### Results for barium-doped crystals: change in volume per atom, distance to the site's neighbours, density of states near the Fermi level and substitution energy

For 12 barium-doped crystals, the change in volume per atom, distance to the site's neighbours, density of states near the Fermi level and substitution energy were calculated with r2SCAN using the unnamed code. The results are given in the table below.

\begin{tabular}{lrrrrrr}
\hline
crystal & crystal structure & defect & change in volume (\%) & mean distance to neighbours (Å) & DOS within 0.4 eV of the Fermi level (states/eV per atom) & substitution energy (eV) \\
\hline
YP & rock salt & Ba-doped, cell of 32 atoms & 2.84 & 3.01 & 0.139 & 3.0 \\
Sr2TiFeO6 & Fm-3m & Ba-doped, cell of 40 atoms & 1.00 & 2.78 & 0.159 & 0.4 \\
AcN & wurtzite & Ba-doped, cell of 36 atoms & -0.26 & 2.73 & 0.226 & 2.0 \\
Sr4Sn2BiSbP4 & I4mm & Ba-doped, cell of 24 atoms & 1.54 & 3.25 & 0.273 & 0.0 \\
CsAgF3 & I4/mcm & Ba-doped, cell of 30 atoms & -0.59 & 2.96 & 0.289 & -4.2 \\
LaBC & I4mm & Ba-doped, cell of 24 atoms & 2.28 & 3.07 & 0.369 & 2.1 \\
SrNb3O6 & R3m & Ba-doped, cell of 70 atoms & 0.40 & 2.69 & 0.401 & 0.2 \\
CaAl2Ni3 & P6/mmm & Ba-doped, cell of 36 atoms & 1.97 & 3.24 & 0.426 & 1.3 \\
La2Mg17 & R-3m & Ba-doped, cell of 38 atoms & 1.75 & 3.85 & 0.436 & 0.3 \\
LaPd2Ge2 & I4/mmm & Ba-doped, cell of 25 atoms & 1.76 & 3.40 & 0.562 & 1.3 \\
ThAu & Cmcm & Ba-doped, cell of 24 atoms & 2.31 & 3.33 & 0.997 & 0.6 \\
Ac3In & P6\_3/mmc & Ba-doped, cell of 24 atoms & 0.45 & 3.85 & 1.056 & 0.1 \\
\hline
\end{tabular}

The distance to the site's neighbours tended to be larger where the density of states near the Fermi level was higher, with some exceptions. Compared with Ba-doped YP, Ba-doped SrNb3O6 had a higher density of states near the Fermi level (0.401 states/eV per atom against 0.139 states/eV per atom) but a smaller distance to the site's neighbours (2.69 Å against 3.01 Å), contrary to the trend. With 1.056 states/eV per atom, Ba-doped Ac3In showed the highest density of states near the Fermi level of all entries. At the other end, the density of states near the Fermi level of Ba-doped YP was 0.139 states/eV per atom.